Crystals of two elements compared by elastic constant C33 and elastic constant C44

For 12 crystals of two elements, the elastic constant C33 and elastic constant C44 below were computed with PET-OMAD-S using UPET.

\begin{tabular}{lrrr}
\hline
crystal & structure & C33 (GPa) & C44 (GPa) \\
\hline
NiRu3 & P-6m2 & 514.3 & 117.28 \\
HfO2 & rutile & 462.7 & 99.92 \\
Zr3Pd5 & P4/mmm & 245.0 & 47.14 \\
HgPd5 & P3m1 & 273.9 & 35.91 \\
ZnO & wurtzite & 217.4 & 33.55 \\
Ge11Sn & P3m1 & 122.8 & 30.11 \\
Ti4W5 & P-3m1 & 263.3 & 28.02 \\
HgAs2 & I4\_122 & 76.5 & 27.80 \\
CdO & wurtzite & 101.7 & 14.08 \\
HgS & wurtzite & 92.4 & 11.19 \\
BaIn2 & P4/nmm & 45.9 & 8.33 \\
SO2 & P4\_32\_12 & 7.6 & 3.77 \\
\hline
\end{tabular}

- In most pairs of crystals, the one with the higher elastic constant C44 also has the higher elastic constant C33.
- The trend fails for ZnO against Ti4W5. With the higher elastic constant C44 (33.55 GPa against 28.02 GPa), ZnO has the lower elastic constant C33 (217.4 GPa against 263.3 GPa).
- The elastic constant C44 ranges from 3.77 GPa for SO2 to 117.28 GPa for NiRu3.